## Comparison of tin vacancies in crystals that contain sulfur by maximum shift of a host atom, outward shift of the neighbours and gap between filled and empty levels

The table lists maximum shift of a host atom, outward shift of the neighbours and gap between filled and empty levels for 16 tin vacancies in crystals that contain sulfur, calculated with PBEsol in VASP 6.6.1.

```
crystal    crystal structure                                                      defect  max. shift of a host atom (Å)  mean outward shift of neighbours (Å)  gap between filled and empty levels (eV)
Sn3Se2S4                   –  Sn vacancy (next to 3 S and 3 Se), sheet, cell of 26 atoms                          2.267                                −0.383                                     0.685
HfSnS4                  Imma                                Sn vacancy, cell of 23 atoms                          0.905                                 0.339                                     0.000
SnS2                   Fd-3m                                Sn vacancy, cell of 23 atoms                          0.963                                 0.022                                     0.674
Cu2ZnSnS4                I-4                                Sn vacancy, cell of 31 atoms                          0.175                                −0.105                                     0.000
HfSn3S8                 R-3m                                Sn vacancy, cell of 23 atoms                          0.825                                −0.194                                     0.844
ZrSn2S6                    –                         Sn vacancy, sheet, cell of 26 atoms                          2.111                                −0.391                                     0.840
Sn2SO3                  R-3m                  Sn vacancy (6-fold site), cell of 23 atoms                          0.399                                 0.367                                     0.000
Sn3Se4S2                   –  Sn vacancy (next to 1 S and 5 Se), sheet, cell of 26 atoms                          2.294                                −0.418                                     0.564
SnBiSbS4                   –                         Sn vacancy, sheet, cell of 27 atoms                          0.252                                −0.004                                     0.000
Sn2SeS                  R-3m                                Sn vacancy, cell of 27 atoms                          0.175                                 0.099                                     0.000
Sn2PbSe2S              P-3m1                                Sn vacancy, cell of 23 atoms                          0.279                                 0.140                                     0.000
Sn2SeS3                 Imm2         Sn vacancy (next to 4 S and 2 Se), cell of 23 atoms                          1.342                                 0.009                                     0.458
TiSn3SeS7                 Cm                  Sn vacancy (next to 6 S), cell of 23 atoms                          0.978                                −0.170                                     0.691
Sr2SnS4                 Ama2                                Sn vacancy, cell of 27 atoms                          2.704                                −0.648                                     1.200
Sn4SeS7                  R3m                  Sn vacancy (next to 6 S), cell of 23 atoms                          0.804                                −0.290                                     0.370
ZrTiSn2S8               C2/m                                Sn vacancy, cell of 23 atoms                          0.866                                −0.197                                     0.308
```

The outward shift of the neighbours ranges from −0.648 Å for the Sn vacancy in Sr2SnS4 to 0.367 Å for the Sn vacancy in Sn2SO3. As a rule, where the gap between filled and empty levels is larger, the outward shift of the neighbours is smaller. Not every pair follows the rule. The gap between filled and empty levels of the Sn vacancy in HfSn3S8 is larger than that of the Sn vacancy in Sn3Se4S2, 0.844 eV against 0.564 eV, yet its outward shift of the neighbours, −0.194 Å, is larger than that of the Sn vacancy in Sn3Se4S2, −0.418 Å.